## Results for crystals of space group I-4m2: elastic constant C33 and estimated Vickers hardness

Below are 19 crystals of space group I-4m2 with their elastic constant C33 and estimated Vickers hardness, each calculated with PET-OMAD-S using UPET 0.3.1.

```
crystal       C33 (GPa)  estimated Vickers hardness (GPa)
GaB2P3            235.5                              11.9
Al2GaIn2N5        219.6                              11.5
AlB2SbP2          200.4                               9.9
Ga2BP3            176.8                               9.2
In2BP3            151.4                               5.6
Ga3As2N           121.3                               6.9
AlGa2P3           119.5                               6.6
Al5AsP4           116.1                               6.2
Ga5AsP4           114.4                               6.6
Al3AsP2           112.5                               6.1
Ga2In3P5          102.8                               5.2
Al2InAsP2         101.2                               5.2
Al2InAs2N          95.0                               5.2
Al3Ga2In2As7       89.4                               4.7
Ge5Sn              87.8                               4.7
AlIn2Sb2N          82.6                               3.5
In5Sb2P3           71.9                               3.4
Ga2InSb3           66.1                               3.5
In3SbAs2           65.7                               3.3
```

The elastic constant C33 is highest for GaB2P3, with 235.5 GPa, and lowest for In3SbAs2, with 65.7 GPa. There is a tendency for the estimated Vickers hardness and the elastic constant C33 to rise together, so a higher estimated Vickers hardness usually comes with a higher elastic constant C33. One exception is Ga5AsP4, with an estimated Vickers hardness of 6.6 GPa and an elastic constant C33 of 114.4 GPa, compared with In2BP3, with an estimated Vickers hardness of 5.6 GPa and an elastic constant C33 of 151.4 GPa. Its estimated Vickers hardness is higher, but its elastic constant C33 is lower. The 4 crystals that contain boron have a mean elastic constant C33 of 191.0 GPa, and the others one of 104.4 GPa.